**Crystals of space group P6/mmm: density of states near the Fermi level and mean nearest-neighbour distance**

We calculated the density of states near the Fermi level and mean nearest-neighbour distance of 10 crystals of space group P6/mmm with WC, using GPAW, and collected the results in the table below. Unlike the other columns, the mean atomic mass is simply worked out from the formula.

<table>
<tr><th>crystal</th><th>mean atomic mass (u)</th><th>DOS within 0.2 eV of the Fermi level (states/eV per atom)</th><th>mean nearest-neighbour distance (Å)</th></tr>
<tr><td>CaPt5</td><td>169</td><td>0.61</td><td>2.74</td></tr>
<tr><td>LaGa2Pt3</td><td>144</td><td>0.36</td><td>2.69</td></tr>
<tr><td>CaPd5</td><td>95</td><td>0.88</td><td>2.72</td></tr>
<tr><td>TaB2</td><td>68</td><td>0.34</td><td>2.00</td></tr>
<tr><td>CaCu5</td><td>60</td><td>0.42</td><td>2.55</td></tr>
<tr><td>MoB2</td><td>39</td><td>0.49</td><td>1.96</td></tr>
<tr><td>NbB2</td><td>38</td><td>0.34</td><td>2.00</td></tr>
<tr><td>CrB2</td><td>25</td><td>0.80</td><td>1.89</td></tr>
<tr><td>VB2</td><td>24</td><td>0.40</td><td>1.91</td></tr>
<tr><td>ScC2</td><td>23</td><td>0.34</td><td>1.88</td></tr>
</table>

Of all the crystals listed, CaPt5 has the largest mean nearest-neighbour distance at 2.74 Å, while ScC2 has the smallest at 1.88 Å. As a rule of thumb for this table, the larger the mean nearest-neighbour distance, the higher the mean atomic mass, although the trend is not strict.

One exception is CaPd5 compared with LaGa2Pt3: CaPd5 has the larger mean nearest-neighbour distance of the two (2.72 Å against 2.69 Å), yet its mean atomic mass is lower (95 u against 144 u). The mean nearest-neighbour distance barely differs between CaPt5 (2.74 Å) and CaPd5 (2.72 Å), yet the mean atomic mass is 169 u for the first and 95 u for the second.